This table gives calculated values of the surface energy and work function for 13 films with (100) faces that contain indium, obtained with PBEsol in VASP.

| crystal | crystal structure | film | surface energy (J/m²) | work function (eV) |
|---|---|---|---|---|
| Y2Sc2InN5(100) | C2/m | 9.5 Å | 3.08 | 3.4 |
| YSc2In2N5(100) | C2/m | 9.4 Å | 2.28 | 5.1 |
| Lu2InPd2(100) | P4/mbm | 3.8 Å | 1.44 | 3.3 |
| InPd2(100) | Pnma | 5.6 Å | 1.42 | 4.5 |
| La2InNi2(100) | P4/mbm | 3.8 Å | 1.10 | 2.5 |
| InCuAg2(100) | I-4m2 | 4.0 Å | 0.99 | 4.3 |
| InAu2Sb(100) | Pmmn | 6.5 Å | 0.76 | 4.6 |
| Ga4In(100) | P4/nbm | 5.7 Å | 0.68 | 4.3 |
| In5AsP2N2(100) | I-4m2 | 7.9 Å | 0.65 | 4.7 |
| AlInBAs3(100) | Imm2 | 9.6 Å | 0.58 | 4.7 |
| KGa2In2(100) | I4/mmm | 4.6 Å | 0.53 | 3.3 |
| AlIn2Sb2N(100) | I-4m2 | 8.2 Å | 0.40 | 4.3 |
| Na3In(100) | I4/mmm | 4.8 Å | 0.28 | 2.7 |

Of the crystals listed, YSc2In2N5(100) has the largest work function, 5.1 eV, and La2InNi2(100) has the smallest, 2.5 eV. Sorted by surface energy, the crystals show no systematic order in work function. With surface energies of 1.44 J/m² and 1.42 J/m², Lu2InPd2(100) and InPd2(100) are almost equal in surface energy. Their work functions, 3.3 eV and 4.5 eV, are not.